I have now computed lattice parameter a, band gap and formation energy for 7 crystals with the cubic perovskite structure with SCAN, running VASP 6.6.1, and the results are collected in the following table.

```
crystal   a (Å)  band gap (eV)  formation energy (eV/atom)
MgTiO3   3.8098            2.3                       −2.82
CaTiO3   3.8552            2.3                       −3.46
SrTiO3   3.9071            2.3                       −3.53
MgTaO3   3.9607            0.0                       −2.42
MgSnO3   3.9782            1.6                       −1.68
CsCaBr3  5.6922            5.2                       −2.36
CsPbI3   6.3262            1.6                       −1.25
```

Broadly, a crystal with a higher formation energy also has a larger lattice parameter a in these results. The trend fails for MgTiO3 and SrTiO3. MgTiO3 leads in formation energy, −2.82 eV/atom to −3.53 eV/atom, and yet its lattice parameter a of 3.8098 Å is smaller than the 3.9071 Å of SrTiO3. Averaged over the 3 crystals that contain titanium, the lattice parameter a is 3.8574 Å. For the rest it is 4.9893 Å.